## Surface energy and mean nearest-neighbour distance of films with (110) faces

The numbers below are calculated, not measured. They give surface energy and mean nearest-neighbour distance for 16 films with (110) faces, from SevenNet-0+D3(BJ) runs in SevenNet 0.13.0.

<table>
<tr><th>crystal</th><th>crystal structure</th><th>film</th><th>surface energy (J/m²)</th><th>mean nearest-neighbour distance (Å)</th></tr>
<tr><td>Al2O3(110)</td><td>C2/m</td><td>8.6 Å</td><td>2.2</td><td>1.7666</td></tr>
<tr><td>SiO2(110)</td><td>rutile</td><td>11.8 Å</td><td>1.6</td><td>1.7390</td></tr>
<tr><td>HfSiO4(110)</td><td>I4_1/amd</td><td>11.7 Å</td><td>1.6</td><td>1.7192</td></tr>
<tr><td>ScNiSb(110)</td><td>half-Heusler</td><td>4.3 Å</td><td>1.5</td><td>2.4855</td></tr>
<tr><td>SiGeO4(110)</td><td>C222_1</td><td>15.0 Å</td><td>1.2</td><td>1.6508</td></tr>
<tr><td>AlAs(110)</td><td>zinc blende</td><td>8.1 Å</td><td>0.8</td><td>2.4297</td></tr>
<tr><td>Ca3BN3(110)</td><td>P4/mmm</td><td>12.5 Å</td><td>0.8</td><td>1.8874</td></tr>
<tr><td>Ta2O5(110)</td><td>Cmmm</td><td>3.7 Å</td><td>0.8</td><td>1.8982</td></tr>
<tr><td>TiO2(110)</td><td>P4_2/mnm</td><td>13.0 Å</td><td>0.8</td><td>1.8744</td></tr>
<tr><td>InP(110)</td><td>zinc blende</td><td>16.6 Å</td><td>0.7</td><td>2.5355</td></tr>
<tr><td>ZrNF(110)</td><td>half-Heusler</td><td>3.6 Å</td><td>0.7</td><td>2.0486</td></tr>
<tr><td>GaSb(110)</td><td>zinc blende</td><td>8.6 Å</td><td>0.6</td><td>2.6330</td></tr>
<tr><td>GaCuTe2(110)</td><td>I-42d</td><td>6.4 Å</td><td>0.5</td><td>2.5629</td></tr>
<tr><td>LiCl(110)</td><td>rock salt</td><td>3.6 Å</td><td>0.4</td><td>2.3119</td></tr>
<tr><td>CsF(110)</td><td>rock salt</td><td>6.3 Å</td><td>0.4</td><td>2.9660</td></tr>
<tr><td>RbI(110)</td><td>CsCl type</td><td>18.5 Å</td><td>0.2</td><td>3.7809</td></tr>
</table>

For mean nearest-neighbour distance, RbI(110) is at the top with 3.7809 Å. SiGeO4(110) is at the bottom with 1.6508 Å. Crystals with a larger mean nearest-neighbour distance mostly have a lower surface energy. It's a tendency, not a rule. ScNiSb(110) and Ca3BN3(110) go against this. ScNiSb(110) has the larger mean nearest-neighbour distance of the two (2.4855 Å against 1.8874 Å), but its surface energy is higher: 1.5 J/m² against 0.8 J/m².